**Density and volume per atom across crystals that contain cobalt**

I ran MACE-MPA-0 calculations in MACE for 7 crystals that contain cobalt. The table gives their density and volume per atom. The mean atomic mass was not calculated. It is read off from the formula of each crystal.

\begin{tabular}{lrrr}
\hline
crystal & density (g/cm³) & mean atomic mass (u) & volume per atom (Å³) \\
\hline
K3CoF6 (Fm-3m) & 2.742 & 29.0 & 17.58 \\
ScCo2Si2 (I4/mmm) & 5.323 & 43.8 & 13.66 \\
Co4N (Pm-3m) & 8.233 & 49.9 & 10.07 \\
Ti3AlCo4 (Im-3m) & 6.629 & 50.8 & 12.72 \\
AlGaCo2 (P4/mmm) & 7.575 & 53.6 & 11.76 \\
Co2PdPtO4 (P2/m) & 9.218 & 60.4 & 10.88 \\
CoNiCu2 (P2/c) & 8.896 & 61.2 & 11.42 \\
\hline
\end{tabular}

Crystals with a higher density mostly have a smaller volume per atom. It is a tendency, not a strict rule. Co2PdPtO4 is one case that doesn't fit. Its density of 9.218 g/cm³ is higher than the 8.233 g/cm³ of Co4N. Its volume per atom of 10.88 Å³ is larger than the 10.07 Å³ of Co4N. The higher density of Co2PdPtO4 comes from the weight of its atoms. Their average mass is 60.4 u, compared with 49.9 u for Co4N. This holds even though Co2PdPtO4 has the larger volume per atom. Density is mean atomic mass divided by volume per atom, and here the mass ratio is larger than the volume ratio. For volume per atom, K3CoF6 is at the top with 17.58 Å³. Co4N is at the bottom with 10.07 Å³.